Below are density and volume per atom of 6 crystals of space group P6_3/mmc that contain tin. We calculated them with the chgnet package at the CHGNet 0.3.0 level. Mean atomic masses were not calculated. They were taken from the formulas.

```
crystal  density (g/cm³)  mean atomic mass (u)  volume per atom (Å³)
Ti3Sn                6.0                  65.6                  18.0
V3Sn                 7.2                  67.9                  15.6
Ti2SnC               6.2                  56.6                  15.2
Cu3Sn                8.8                  77.3                  14.5
Mn3Sn                8.3                  70.9                  14.2
Fe3Sn                8.4                  71.6                  14.2
```

The volume per atom and the density tend to move in opposite directions. An example against the trend: Cu3Sn has a volume per atom of 14.5 Å³, Mn3Sn one of 14.2 Å³. The density of Cu3Sn is 8.8 g/cm³, which is higher than 8.3 g/cm³ for Mn3Sn. Mn3Sn packs its atoms into less space than Cu3Sn does. It is still the less dense of the two. The atoms of Cu3Sn average 77.3 u, compared with 70.9 u for Mn3Sn. The heavier atoms are the whole reason Cu3Sn is denser.